The table below lists 17 crystals of four elements with their Young's modulus, transverse speed of sound, Poisson's ratio and longitudinal speed of sound, all calculated with PET-OMat-S in UPET 0.3.1.

\begin{tabular}{lrrrr}
\hline
crystal & Young's modulus (GPa) & transverse speed of sound (km/s) & Poisson's ratio & longitudinal speed of sound (km/s) \\
\hline
Cs2MgTiBr6 (P-3m1) & 12.1 & 1.08 & 0.332 & 2.15 \\
AlGa2In5Te8 (C2) & 30.2 & 1.46 & 0.233 & 2.48 \\
Hg2Pb2Se3S (Pm) & 33.2 & 1.28 & 0.351 & 2.68 \\
Sr2Au3PdGe4 (I2\_12\_12\_1) & 60.2 & 1.58 & 0.350 & 3.30 \\
CuHgSeS (P3m1) & 35.6 & 1.39 & 0.395 & 3.33 \\
HfAg2WO6 (C2) & 43.4 & 1.54 & 0.378 & 3.47 \\
Mg4Cd4Te5Se3 (Pm) & 36.2 & 1.73 & 0.340 & 3.51 \\
CoCuAu2Pd2 (Pm) & 115.6 & 1.78 & 0.368 & 3.90 \\
Ga3InSbAs3 (Amm2) & 71.2 & 2.34 & 0.262 & 4.11 \\
Ga3In2As4P (I-4m2) & 81.3 & 2.54 & 0.258 & 4.44 \\
AlGaInAs3 (P3m1) & 80.5 & 2.60 & 0.265 & 4.60 \\
Ta6VSiC4 (P-6m2) & 248.9 & 2.71 & 0.327 & 5.34 \\
VWSi2Ge2 (Cmmm) & 304.6 & 3.86 & 0.201 & 6.32 \\
NbVW2Si5 (Cm) & 276.0 & 3.59 & 0.263 & 6.33 \\
HfTiCN (P4/mmm) & 422.4 & 4.28 & 0.214 & 7.10 \\
Zr7HfC3N5 (Cm) & 377.9 & 4.46 & 0.231 & 7.54 \\
Sc2AlGaN4 (Pmmm) & 352.2 & 5.52 & 0.206 & 9.07 \\
\hline
\end{tabular}

The highest Young's modulus in the table belongs to HfTiCN (422.4 GPa), and the lowest to Cs2MgTiBr6 (12.1 GPa). As a rule of thumb for this table, the higher the Young's modulus, the higher the transverse speed of sound, although the trend is not strict. For CoCuAu2Pd2 against AlGaInAs3 it works the other way: the higher Young's modulus belongs to CoCuAu2Pd2 (115.6 GPa against 80.5 GPa), but the transverse speed of sound of CoCuAu2Pd2 is lower (1.78 km/s against 2.60 km/s). Among the 3 crystals that contain nitrogen, the mean Young's modulus comes to 384.2 GPa. The other crystals reach a mean of 102.1 GPa.